I run PBE calculations in GPAW 26.7.0 with local orbitals for 6 crystals of space group R3m that contain tellurium, and the table shows the resulting band gaps. Unlike the other columns, the mean atomic mass follows directly from the formula.

```
crystal    band gap (eV)  mean atomic mass (u)
VSn3TeS7             0.0                  63.3
GeSn3TeS7            0.2                  65.1
ZrSn3TeS7            0.2                  66.6
MoSn3TeS7            0.0                  67.0
GeSnTeS              0.5                  87.8
GeTe                 0.6                 100.1
```

As a rule, though not a strict one, a crystal with a higher mean atomic mass also has a larger band gap. MoSn3TeS7 and GeSn3TeS7 go against this: MoSn3TeS7 has the higher mean atomic mass (67.0 u against 65.1 u), yet its band gap is smaller, 0.0 eV against 0.2 eV. Averaged over the crystals that contain germanium, 3 in all, the band gap is 0.4 eV. For the rest it is 0.1 eV.